Table of surface energy and mean nearest-neighbour distance for films that contain silver

The table below gives the surface energy and mean nearest-neighbour distance of 12 films that contain silver, as calculated with PET-MAD-S 1.6 in UPET 0.3.1.

\begin{tabular}{lrrrr}
\hline
crystal & crystal structure & film & surface energy (J/m²) & mean nearest-neighbour distance (Å) \\
\hline
AlAg(11-20) & R-3m & 7.4 Å & 1.05 & 2.74 \\
LaMgAg2(110) & Heusler & 10.1 Å & 0.81 & 2.94 \\
GaAgSe2(110) & I-42d & 8.4 Å & 0.35 & 2.43 \\
AlAgO2(11-20) & R-3m & 4.4 Å & 1.51 & 1.87 \\
LaAl3Ag(100) & I4mm & 8.7 Å & 1.18 & 2.72 \\
Zr2Ag(001) & I4/mmm & 12.1 Å & 2.54 & 2.98 \\
AgSbS(100) & Pnma & 12.3 Å & 0.24 & 2.45 \\
NiCuAgSn(110) & F-43m & 8.9 Å & 0.94 & 2.61 \\
CaAg(010) & Cmcm & 5.7 Å & 0.54 & 2.96 \\
Ag2Te(010) & P2\_1/c & 9.1 Å & 0.23 & 2.77 \\
CuAg(11-20) & R-3m & 8.3 Å & 1.24 & 2.59 \\
AgBr(11-20) & wurtzite & 8.7 Å & 0.10 & 2.63 \\
\hline
\end{tabular}

The mean nearest-neighbour distance and the surface energy do not appear to be related in any systematic way here.